**The mean nearest-neighbour distance and surface energy of films that contain iron from calculation**

We start with 10 films that contain iron. Their mean nearest-neighbour distance and surface energy were calculated with EAM in LAMMPS 22 Jul 2025, and the table shows the results.

| crystal | crystal structure | film | mean nearest-neighbour distance (Å) | surface energy (J/m²) |
|---|---|---|---|---|
| Fe2CoNi2(110) | I4/mmm | 7.0 Å | 2.487 | 1.789 |
| Fe5Ni(100) | Cmmm | 4.0 Å | 2.432 | 1.501 |
| FeMo(010) | Cmme | 8.3 Å | 2.547 | 1.708 |
| FeNi2Pd2Pt(100) | C2 | 6.5 Å | 2.551 | 1.756 |
| FeCoPt(100) | Imm2 | 3.9 Å | 2.494 | 2.744 |
| FeCo(010) | Cmme | 8.1 Å | 2.435 | 1.753 |
| Fe3Co2(0001) | R-3m | 8.2 Å | 2.391 | 2.177 |
| FeCoPd2(110) | Pmmm | 6.6 Å | 2.598 | 1.624 |
| FeMo2(001) | Fmmm | 12.9 Å | 2.567 | 2.413 |
| FeNi6(100) | C2/m | 4.1 Å | 2.452 | 1.955 |

The surface energy ranges from 1.501 J/m² for Fe5Ni(100) up to 2.744 J/m² for FeCoPt(100). There is no obvious tendency connecting surface energy and mean nearest-neighbour distance in this table, so one cannot be used to guess the other.